The following table collects calculated values of the formation energy and mean nearest-neighbour distance for 15 crystals that contain gallium. Each value was obtained with PBE+D3(BJ), as implemented in GPAW 26.7.0.

\begin{tabular}{lrr}
\hline
crystal & formation energy (eV/atom) & mean nearest-neighbour distance (Å) \\
\hline
GaAuCl4 (C2/m) & -0.73 & 2.44 \\
NbGaSe2S2 (Pm) & -0.68 & 2.43 \\
Ga7InSe4S4 (Cm) & -0.62 & 2.42 \\
GaIn2SeS3 (P3m1) & -0.55 & 2.49 \\
GaInSe2 (P3m1) & -0.50 & 2.57 \\
Ga4TeSe3 (P-3m1) & -0.48 & 2.49 \\
Ga8Te3Se3S2 (P3m1) & -0.47 & 2.49 \\
Ga7InTe3Se5 (P3m1) & -0.44 & 2.53 \\
GaIn3Te2S2 (P3m1) & -0.42 & 2.64 \\
GaP (zinc blende) & -0.39 & 2.38 \\
LiGaGe (P6\_3mc) & -0.31 & 2.60 \\
NaGaS2 (P-6m2) & -0.29 & 2.47 \\
GaInTe2 (R3m) & -0.28 & 2.69 \\
GaTe (rock salt) & -0.26 & 2.90 \\
GaInSb2 (P3m1) & -0.06 & 2.70 \\
\hline
\end{tabular}

The mean nearest-neighbour distance ranges from 2.38 Å for GaP to 2.90 Å for GaTe. A higher formation energy usually goes together with a larger mean nearest-neighbour distance in this table. The tendency does not hold for GaP and GaIn2SeS3. Of the two, GaP has the higher formation energy, at −0.39 eV/atom compared with −0.55 eV/atom. Its mean nearest-neighbour distance, however, is smaller: 2.38 Å compared with 2.49 Å. NaGaS2 and GaInSe2 form a second exception. NaGaS2 has the higher formation energy of the two, at −0.29 eV/atom against −0.50 eV/atom. Its mean nearest-neighbour distance, however, is smaller than that of GaInSe2, at 2.47 Å against 2.57 Å.

These calculations say nothing about whether every crystal listed can be made. Some of the crystals exist only on paper.